A comparison of bulk modulus and shear modulus across crystals that contain nitrogen

The table below lists the bulk modulus and shear modulus of 10 crystals that contain nitrogen, as calculated with PET-MAD-S 1.6 in UPET.

```
crystal             bulk modulus (GPa)  shear modulus (GPa)
In4Ag3AuI4N4 (C2)                   55                   16
Al2Ga4As3N3 (P3m1)                 104                   55
Ga3AsPN (Cm)                        95                   59
YAlGa2N4 (Cm)                      161                   61
Hf4NbN5 (I4/mmm)                   232                  105
Al6GaInN8 (Pm)                     190                  113
Zr2HfTiN4 (Cmme)                   220                  135
Sc3InN4 (R-3m)                     195                  138
ScAl2InN4 (R3m)                    229                  145
Hf2TiCN2 (Pm)                      230                  161
```

Within this set, the highest shear modulus belongs to Hf2TiCN2 (161 GPa), while the lowest shear modulus is found for In4Ag3AuI4N4 (16 GPa). As a rule, though with some exceptions, the crystals with a higher shear modulus are also those with a higher bulk modulus. Sc3InN4 departs from this trend. Its shear modulus is higher than that of Hf4NbN5 (138 GPa against 105 GPa), yet its bulk modulus is lower (195 GPa against 232 GPa). Separating out the 3 crystals that contain hafnium gives a mean shear modulus of 134 GPa for this group and 84 GPa for the others.